Listed below are the shear modulus and bulk modulus of 8 crystals of space group R-3m that contain indium. The numbers come from calculations with PBE as the method and VASP 6.6.1 as the code. Unlike the other columns, the mean atomic mass needs no calculation. It is fixed by the chemical formula.

| crystal | shear modulus (GPa) | bulk modulus (GPa) | mean atomic mass (u) |
|---|---|---|---|
| AlIn | 5.3 | 47 | 71 |
| InCu3O2 | 8.4 | 47 | 56 |
| NaInF4 | 23.4 | 61 | 36 |
| InP | 29.9 | 52 | 73 |
| InCuO2 | 35.9 | 120 | 53 |
| LiInO2 | 40.2 | 94 | 38 |
| InBiN2 | 66.0 | 137 | 88 |
| Sc3InN4 | 123.1 | 189 | 38 |

The highest shear modulus in this set belongs to Sc3InN4 (123.1 GPa) and the lowest to AlIn (5.3 GPa). Crystals with a higher bulk modulus tend to have a higher shear modulus as well. The bulk modulus of NaInF4 is higher than that of InP, 61 GPa compared with 52 GPa, and still its shear modulus is lower: 23.4 GPa for NaInF4, 29.9 GPa for InP.